### Electron affinity, ionisation energy and minimum direct gap of films that contain phosphorus

Below are electron affinity, ionisation energy and minimum direct gap of 6 films that contain phosphorus. The values come from vdW-DF-cx calculations run in VASP. Structures were relaxed beforehand with PBE.

| crystal | crystal structure | film | electron affinity (eV) | ionisation energy (eV) | minimum direct gap (eV) |
|---|---|---|---|---|---|
| AlGaTlP3(010) | Imm2 | 8.0 Å | 4.2 | 5.26 | 1.088 |
| BaGaCuP2(100) | I-4m2 | 7.9 Å | 3.5 | 3.76 | 0.249 |
| AlIn2P3(11-20) | P3m1 | 8.2 Å | 4.1 | 5.51 | 1.521 |
| AlPO4(001) | P2_1 | 13.5 Å | 3.4 | 7.90 | 4.485 |
| AuPS4(100) | I-4 | 6.6 Å | 5.2 | 6.26 | 1.277 |
| Al5As2P3(100) | Imm2 | 7.9 Å | 4.4 | 5.69 | 1.367 |

As a rule, the minimum direct gap is larger in crystals whose ionisation energy is higher. AuPS4(100) and AlIn2P3(11-20) break the pattern. Ionisation energy: 6.26 eV for AuPS4(100), 5.51 eV for AlIn2P3(11-20). Minimum direct gap: 1.277 eV for AuPS4(100), 1.521 eV for AlIn2P3(11-20), so the minimum direct gap of AuPS4(100) is smaller. The largest minimum direct gap in the table belongs to AlPO4(001) (4.485 eV), the smallest to BaGaCuP2(100) (0.249 eV).